For 12 crystals that contain tin, the following table gives the longitudinal speed of sound, Poisson's ratio and Young's modulus as calculated with PET-OMAD-S in UPET.

| crystal | longitudinal speed of sound (km/s) | Poisson's ratio | Young's modulus (GPa) |
|---|---|---|---|
| CdCu2SnTe4 (Aem2) | 3.27 | 0.37 | 37 |
| CdSnBiAs (R3m) | 2.86 | 0.36 | 32 |
| CaGe2Sn (P4/mmm) | 3.87 | 0.32 | 61 |
| SiGeSnN4 (I2_12_12_1) | 7.05 | 0.31 | 199 |
| PbSnS2 (R-3m) | 3.68 | 0.30 | 67 |
| BeSnSb2 (I-42d) | 3.88 | 0.28 | 66 |
| Ge11Sn3 (R3m) | 4.18 | 0.28 | 75 |
| Ge3Sn2Te4Se (Cm) | 3.24 | 0.25 | 55 |
| Si8SnC3 (Cm) | 8.19 | 0.24 | 193 |
| Si4GeSn2C5 (Cm) | 7.57 | 0.23 | 243 |
| W2GeSn3 (Cm) | 4.80 | 0.23 | 242 |
| Si3SnC4 (P-43m) | 9.24 | 0.20 | 347 |

The Young's modulus and the Poisson's ratio mostly pull in opposite directions here: a higher Young's modulus usually comes with a lower Poisson's ratio. Not every crystal fits, though. SiGeSnN4 has a higher Young's modulus than Ge3Sn2Te4Se (199 GPa against 55 GPa), yet a higher Poisson's ratio (0.31 against 0.25). No crystal here goes above the Poisson's ratio of CdCu2SnTe4, which is 0.37, or below that of Si3SnC4, which is 0.20. Taking the 3 crystals that contain carbon on their own, their Poisson's ratio averages 0.22. For the remaining crystals the mean is 0.30.